### Calculated maximum atomic spin moment, density of states near the Fermi level and degree of spin polarisation near the Fermi level for crystals that contain oxygen

Calculations with PBE in VASP give the maximum atomic spin moment, density of states near the Fermi level and degree of spin polarisation near the Fermi level of 15 crystals that contain oxygen. The table collects the results. Each structure had first been relaxed with a different method, PBEsol. One column differs in kind. The mean atomic mass follows from the formula and is not a calculated result.

| crystal | max. spin moment of an atom (μB) | mean atomic mass (u) | DOS within 0.2 eV of the Fermi level (states/eV per atom) | degree of spin polarisation (%) |
|---|---|---|---|---|
| CsGaRe2O6 (P4/mmm) | 0.10 | 67.1 | 0.567 | 14.43 |
| SrCdRuO4 (I4mm) | 0.16 | 52.2 | 0.456 | 11.41 |
| Y2Ti2S3O3 (P-4m2) | 0.26 | 41.8 | 0.502 | 11.99 |
| Ba2TiRuO6 (P4/mmm) | 0.28 | 52.0 | 0.370 | 10.02 |
| Sr2RhS2O2 (I4/mmm) | 0.61 | 53.5 | 0.711 | 51.55 |
| Cu2OF2 (I4_1/amd) | 0.64 | 36.2 | 0.214 | 7.43 |
| SrCaScReO6 (F-43m) | 0.67 | 45.5 | 0.409 | 31.97 |
| ScTiO3 (R-3c) | 0.76 | 28.2 | 0.419 | 81.94 |
| Sr2NbRuO6 (C2/m) | 0.78 | 46.5 | 0.323 | 84.91 |
| Sr2RuS2O2 (I4/mmm) | 1.25 | 53.2 | 0.470 | 43.54 |
| LaCrPO (P4/nmm) | 2.07 | 59.5 | 0.343 | 16.68 |
| La2CrNiO6 (R-3) | 2.10 | 48.5 | 0.580 | 100.00 |
| Ba2TiFeO6 (P4/mmm) | 2.77 | 47.4 | 0.175 | 42.48 |
| TiFeO3 (R-3) | 3.56 | 30.3 | 0.396 | 100.00 |
| MgFe2O3 (I4/mmm) | 3.58 | 30.7 | 0.353 | 89.52 |

Take LaCrPO, with a maximum atomic spin moment of 2.07 μB, and La2CrNiO6, with 2.10 μB. The two are close. The degree of spin polarisation near the Fermi level, at 16.68 % and 100.00 %, is not. On the whole, the degree of spin polarisation near the Fermi level is higher where the maximum atomic spin moment is larger. This is a tendency, not a law. Cu2OF2 is an exception. Its maximum atomic spin moment is larger than that of CsGaRe2O6 (0.64 μB against 0.10 μB). Yet its degree of spin polarisation near the Fermi level, 7.43 %, is lower than that of CsGaRe2O6, 14.43 %.